# Crystals that contain oxygen: density and volume per atom

For 11 crystals that contain oxygen, density and volume per atom were computed at the MACE-MPA-0 level with MACE, as listed below. Mean atomic mass needs no calculation. The formula fixes it.

| crystal | structure | density (g/cm³) | mean atomic mass (u) | volume per atom (Å³) |
|---|---|---|---|---|
| SiCO4 | P-6m2 | 2.13 | 17 | 13.54 |
| TiSi2O6 | I4/mmm | 4.51 | 22 | 8.19 |
| Sr3CaO4 | Pm-3m | 4.54 | 46 | 16.78 |
| K2La2Ti3O10 | I4/mmm | 4.75 | 39 | 13.56 |
| Ca8Bi3SbO2 | Amm2 | 4.81 | 79 | 27.14 |
| VSnO4 | Cmmm | 5.67 | 39 | 11.41 |
| LuAl3O6 | R-3 | 5.92 | 35 | 9.87 |
| ZrHfTi2O8 | Amm2 | 6.26 | 41 | 10.90 |
| CuPbSO | Pmmm | 7.12 | 80 | 18.60 |
| ZnCd4O5 | I4/mmm | 7.60 | 60 | 12.99 |
| CdHgO2 | P4/mmm | 9.94 | 86 | 14.41 |

CdHgO2 has the highest density in the table, 9.94 g/cm³, and SiCO4 the lowest, 2.13 g/cm³. A higher mean atomic mass tends to go with a higher density in this set. Sr3CaO4 and LuAl3O6 go against this: Sr3CaO4 has the higher mean atomic mass (46 u against 35 u), yet its density is lower, 4.54 g/cm³ against 5.92 g/cm³. The lower density of Sr3CaO4 comes from the room its atoms take up. Its volume per atom is 16.78 Å³, compared with 9.87 Å³ for LuAl3O6, and this more than offsets the heavier atoms.